# Iodine-doped crystals with their computed distance to the site's neighbours and change in volume per atom

Here you will find 7 iodine-doped crystals with their distance to the site's neighbours and change in volume per atom, each value calculated using r2SCAN+D4 as implemented in the unnamed plane-wave code.

| crystal | crystal structure | defect | mean distance to neighbours (Å) | change in volume (%) |
|---|---|---|---|---|
| Sb3Te2 | R-3m | I-doped, cell of 65 atoms | 3.3943 | 0.910 |
| Bi2Te2S | R-3m | I-doped, cell of 35 atoms | 3.2491 | 1.326 |
| Cd2TeSe | R3m | I-doped, −1.2% biaxial strain in the (0001) plane, cell of 28 atoms | 3.0314 | 1.144 |
| Li2Se | antifluorite | I-doped, cell of 48 atoms | 2.8914 | 1.972 |
| Ga3InSeS3 | P3m1 | I-doped, cell of 32 atoms | 2.8398 | 1.716 |
| Ga3InSe3S | P3m1 | I-doped, cell of 32 atoms | 2.7789 | 1.609 |
| Cu3PSe4 | Pmn2_1 | I-doped, cell of 32 atoms | 2.6903 | 2.829 |

The distance to the site's neighbours spans a range from 2.6903 Å for I-doped Cu3PSe4 up to 3.3943 Å for I-doped Sb3Te2, which mark the smallest and largest values in the set. By and large, the distance to the site's neighbours and the change in volume per atom move in opposite directions here: where the distance to the site's neighbours is larger, the change in volume per atom is usually smaller. I-doped Li2Se runs against this trend. Its distance to the site's neighbours is larger than that of I-doped Ga3InSe3S (2.8914 Å against 2.7789 Å), yet its change in volume per atom is larger (1.972 % against 1.609 %). The 3 crystals that contain tellurium have a mean distance to the site's neighbours of 3.2249 Å. The others average 2.8001 Å.